Densities of states near the Fermi level of crystals of space group P-6m2

Calculated values of the densities of states near the Fermi level are reported for 13 crystals of space group P-6m2. FLEUR was used throughout, with revPBE as the method. The crystal structures had been relaxed beforehand with PBE. Unlike the other columns, the mean atomic mass is determined by the composition alone and was not calculated.

| crystal | DOS within 0.2 eV of the Fermi level (states/eV per atom) | mean atomic mass (u) |
|---|---|---|
| TiMoN2 | 0.60 | 43.0 |
| ZnSnO2 | 0.19 | 54.0 |
| Ti4ZnPbC2 | 0.48 | 61.0 |
| ZrHfN2 | 0.27 | 74.4 |
| Co5Ru3 | 1.06 | 74.7 |
| Co5Pd3 | 1.05 | 76.7 |
| CdNi2Ag2Ge | 0.54 | 86.4 |
| NiRu5 | 1.00 | 94.0 |
| Cu2BiSb | 0.42 | 114.5 |
| CdNi2Au2Ge | 0.63 | 116.1 |
| Sc2AlBi3 | 0.38 | 124.0 |
| Hf4ZnPbC2 | 0.39 | 126.3 |
| HfGaAu | 0.50 | 148.4 |

The density of states near the Fermi level ranges from 0.19 states/eV per atom for ZnSnO2 to 1.06 states/eV per atom for Co5Ru3. When the density of states near the Fermi level is compared with the mean atomic mass, no clear pattern emerges. A mean density of states near the Fermi level of 0.35 states/eV per atom is obtained for the 3 crystals that contain zinc, and one of 0.65 states/eV per atom for the remaining crystals. For ZrHfN2 and Co5Ru3, the mean atomic mass is practically identical, at 74.4 u and 74.7 u, whereas the density of states near the Fermi level differs markedly, at 0.27 states/eV per atom and 1.06 states/eV per atom. Whether all of these crystals can actually be prepared is not shown by calculations of this type, and some of them exist only as theoretical structures.